### Refractive index at 193 nm, median optical transition energy and band gap of crystals of two elements

For each of 8 crystals of two elements, the table gives the refractive index at 193 nm, median optical transition energy and band gap as calculated with mBJ in VASP. The crystal structures had been relaxed beforehand with HSE06.

```
crystal	structure	refractive index at 193 nm	median optical transition energy (eV)	band gap (eV)
SiC	zinc blende	3.8	8.330	2.34
FeSi	P2_13	2.8	2.120	0.37
BP	zinc blende	5.3	6.807	2.06
BeS	P4_2/mnm	3.3	8.521	4.51
BAs	zinc blende	2.5	6.116	1.75
BeO	P4_2/mnm	1.7	16.867	9.38
Ta2O5	C2/m	2.0	9.449	4.64
MgSe	zinc blende	2.9	7.355	4.02
```

As a tendency, a higher median optical transition energy goes with a larger band gap. For SiC and MgSe the order is different: SiC has the higher median optical transition energy (8.330 eV versus 7.355 eV), while its band gap (2.34 eV) is smaller than that of MgSe (4.02 eV). BeO has the largest band gap (9.38 eV), while FeSi has the smallest band gap (0.37 eV).